**Ionisation energy and minimum direct gap across films with (010) faces**

Logged here are 8 films with (010) faces with their ionisation energy and minimum direct gap, computed at the HSE06@PBE level using GPAW. The crystal structures had been relaxed beforehand with PBE.

```
crystal           crystal structure    film  ionisation energy (eV)  minimum direct gap (eV)
Al3As2P(010)                   Imm2  18.0 Å                     5.8                      2.2
Ga2In3As2P3(010)                 Cm   8.3 Å                     5.5                      1.8
AlGaInP3(010)                  Imm2   4.0 Å                     6.0                      2.5
Ta2O5(010)                     Cmmm   6.6 Å                     6.9                      4.7
AlGa3As2P2(010)                  Cm   8.0 Å                     5.7                      2.3
Ge2SnTe3(010)                    Cm   8.6 Å                     4.9                      1.0
BaSeS(010)                       Cc   4.9 Å                     5.9                      2.8
Al2GaInP4(010)                   Cm   4.0 Å                     6.3                      3.0
```

The ionisation energy is highest for Ta2O5(010) (6.9 eV) and lowest for Ge2SnTe3(010) (4.9 eV). Where the ionisation energy is higher, the minimum direct gap is mostly larger as well, though not in every case. Al3As2P(010) goes against this: its ionisation energy is higher than that of AlGa3As2P2(010) (5.8 eV against 5.7 eV), yet its minimum direct gap is smaller (2.2 eV against 2.3 eV).